Calculations with PBE, carried out in CP2K 2026.2, provide the density of states near the Fermi level and substitution energy of the 14 point defects in crystals that contain boron listed in the table below.

| crystal | crystal structure | defect | DOS within 0.4 eV of the Fermi level (states/eV per atom) | substitution energy (eV) |
|---|---|---|---|---|
| AlInBAs3 | P3m1 | Hg-doped, cell of 24 atoms | 0.1 | 0.7 |
| Zr2BC | R-3m | Hf-doped, cell of 28 atoms | 0.4 | −0.2 |
| LaRu3B2 | P6/mmm | C-doped, cell of 36 atoms | 0.7 | 1.0 |
| YB2C2 | P4/mbm | N-doped, cell of 30 atoms | 0.2 | 3.5 |
| LaNiBN | P4/nmm | Fe-doped, cell of 32 atoms | 0.4 | 0.3 |
| LaB4C2 | Amm2 | Zr-doped, cell of 28 atoms | 0.2 | 1.8 |
| Zn3BN3 | P4/mmm | C-doped, cell of 28 atoms | 0.1 | 1.8 |
| Ta3Ru5B2 | P4/mbm | Hf-doped, cell of 40 atoms | 0.2 | −0.4 |
| GaInBAs3 | P3m1 | Sn-doped, cell of 24 atoms | 0.1 | 0.0 |
| Mo4BP2C | P-3m1 | As-doped, cell of 32 atoms | 0.6 | 0.6 |
| FeB4 | Pnnm | Mo-doped, cell of 40 atoms | 0.3 | 0.7 |
| YB2 | P6/mmm | C-doped, −1% biaxial strain in the (0001) plane, cell of 24 atoms | 0.3 | 0.5 |
| ScTaB4 | Pmmm | Hf-doped, cell of 24 atoms | 0.1 | −0.1 |
| Ni2B | I4/mcm | Zn-doped, cell of 24 atoms | 0.6 | 0.6 |

- Of the crystals in the table, N-doped YB2C2 has the highest substitution energy (3.5 eV) and Hf-doped Ta3Ru5B2 the lowest (−0.4 eV).
- For the crystals considered here, the substitution energy and the density of states near the Fermi level vary largely independently of each other.
- A mean substitution energy of 1.4 eV is found for the 4 crystals that contain carbon, compared with 0.5 eV for the rest of the table.

The defects considered are neutral. Their energies are given for atoms exchanged with the pure elements.